Computed work function and density of states near the Fermi level of selected films that contain indium

For 6 films that contain indium, the work function and density of states near the Fermi level were calculated with PBE+D3(BJ) using VASP. The results are given in the table. The structures used in these calculations had previously been relaxed with PBE.

| crystal | crystal structure | film | work function (eV) | DOS within 0.2 eV of the Fermi level (states/eV per atom) |
|---|---|---|---|---|
| LiIn2(0001) | CdI2 type | 21.7 Å | 4.150 | 0.41 |
| InAu3(100) | Pmmn | 9.6 Å | 4.801 | 0.44 |
| LaIn3(111) | Cu3Au type | 11.1 Å | 3.532 | 0.63 |
| GaInP2(11-20) | R-3m | 7.6 Å | 4.848 | 0.29 |
| InBP2(11-20) | P3m1 | 5.5 Å | 4.941 | 0.31 |
| Al2In(10-10) | CdI2 type | 8.0 Å | 3.958 | 0.49 |

Of the crystals in the table, LaIn3(111) has the highest density of states near the Fermi level (0.63 states/eV per atom) and GaInP2(11-20) the lowest density of states near the Fermi level (0.29 states/eV per atom). Crystals with a higher density of states near the Fermi level tend to have a smaller work function, although not without exception. An exception is InAu3(100): its density of states near the Fermi level is higher than that of LiIn2(0001) (0.44 states/eV per atom against 0.41 states/eV per atom), yet its work function is larger (4.801 eV against 4.150 eV).